# Crystals of space group P-43m: volumes per atom

Calculations with PBE in VASP gave the volumes per atom of the 11 crystals of space group P-43m in this table. The mean atomic mass is not a calculated result. It follows from the formula.

```
crystal	mean atomic mass (u)	volume per atom (Å³)
Li4ZrO3	21	11.16
Mg4Ti3N4	27	13.21
AlB3P4	23	13.94
Cu4Si3	48	15.81
Zr4HfC3	72	16.43
GaMo	83	18.28
Al3BAs4	49	20.96
Ga3BAs4	65	20.99
Cd4S3	78	24.96
In3BAs4	82	24.96
Bi4F	171	29.71
```

As a tendency, the mean atomic mass is higher where the volume per atom is larger. Al3BAs4 breaks this tendency: its volume per atom is larger than that of Zr4HfC3 (20.96 Å³ against 16.43 Å³), yet its mean atomic mass is lower (49 u against 72 u). The tendency fails for Ga3BAs4 and GaMo too. With 20.99 Å³ against 18.28 Å³, the volume per atom of Ga3BAs4 is larger, yet its mean atomic mass, 65 u, is lower than the 83 u found for GaMo. The volume per atom grows at every step along Al3BAs4 20.96 Å³, Ga3BAs4 20.99 Å³, In3BAs4 24.96 Å³, where one element moves down its group. Of these, Bi4F has the largest volume per atom (29.71 Å³) and Li4ZrO3 the smallest volume per atom (11.16 Å³).